Calculated minimum direct gap, electron affinity and ionisation energy for films with (010) faces

The table below lists the minimum direct gap, electron affinity and ionisation energy of 10 films with (010) faces, calculated with PBEsol in GPAW with local orbitals. All calculations start from structures that had already been relaxed with r2SCAN.

```
crystal          crystal structure    film  minimum direct gap (eV)  electron affinity (eV)  ionisation energy (eV)
HfTiS4(010)                   Cmmm   8.4 Å                      0.3                    5.93                    6.20
PbTe(010)                NiAs type  11.6 Å                      0.4                    4.23                    4.61
Ge2BiSbTe5(010)                 Cm  12.1 Å                      0.7                    3.87                    4.53
ZnCd2Te2Se(010)               Imm2   6.6 Å                      1.2                    4.03                    5.20
Cd3SeS2(010)                  Imm2  12.6 Å                      1.2                    4.62                    5.85
Ge6TeSe5(010)                   Cm   5.9 Å                      1.2                    4.04                    5.15
In4AsP3(010)                    Cm   4.2 Å                      2.0                    3.48                    5.44
Zn5Te4Se(010)                   Cm   4.2 Å                      2.6                    2.83                    5.46
ScOF(010)                   P2_1/c   7.7 Å                      2.8                    1.13                    3.96
CaH2(010)                     Pnma   8.9 Å                      3.3                    1.33                    4.45
```

In general, where the electron affinity is larger, the minimum direct gap is smaller, with some exceptions. It does not hold for Cd3SeS2(010) and Ge2BiSbTe5(010). Here the crystal with the larger electron affinity, Cd3SeS2(010) (4.62 eV against 3.87 eV), is also the one whose minimum direct gap is larger (1.2 eV against 0.7 eV). CaH2(010) has the largest minimum direct gap in the table, at 3.3 eV, and HfTiS4(010) the smallest, at 0.3 eV.